### Values of mean nearest-neighbour distance and surface energy calculated for films with (11-20) faces

Calculated values of mean nearest-neighbour distance and surface energy for 13 films with (11-20) faces are collected in the table. All calculations used EAM and were run in LAMMPS.

| crystal | crystal structure | film | mean nearest-neighbour distance (Å) | surface energy (J/m²) |
|---|---|---|---|---|
| CoCu(11-20) | WC type | 4.9 Å | 2.46 | 1.97 |
| AlAg(11-20) | R-3m | 7.4 Å | 2.77 | 1.13 |
| NiAg(11-20) | WC type | 8.1 Å | 2.54 | 1.16 |
| FeCo2Ni4(11-20) | R-3m | 6.1 Å | 2.47 | 2.08 |
| Ni2Cu5(11-20) | R-3m | 5.1 Å | 2.50 | 2.50 |
| FeMo2(11-20) | CdI2 type | 4.3 Å | 2.55 | 1.98 |
| Cu3Au(11-20) | R-3m | 8.1 Å | 2.52 | 1.55 |
| Ni(11-20) | hcp | 6.2 Å | 2.46 | 2.03 |
| TiAl4(11-20) | R-3m | 7.3 Å | 2.72 | 0.99 |
| Al7Ni(11-20) | P-6m2 | 5.7 Å | 2.65 | 1.14 |
| Al2CuAg(11-20) | R3m | 7.2 Å | 2.66 | 1.22 |
| Ag(11-20) | R-3m | 7.1 Å | 2.81 | 1.08 |
| AlCu2Ag2(11-20) | R3m | 8.4 Å | 2.61 | 1.24 |

Crystals with a higher surface energy tend to have a smaller mean nearest-neighbour distance. The trend does not hold for Ni2Cu5(11-20) relative to CoCu(11-20). The surface energy is higher for Ni2Cu5(11-20) (2.50 J/m²) than for CoCu(11-20) (1.97 J/m²), while the mean nearest-neighbour distance is larger for Ni2Cu5(11-20) (2.50 Å) than for CoCu(11-20) (2.46 Å).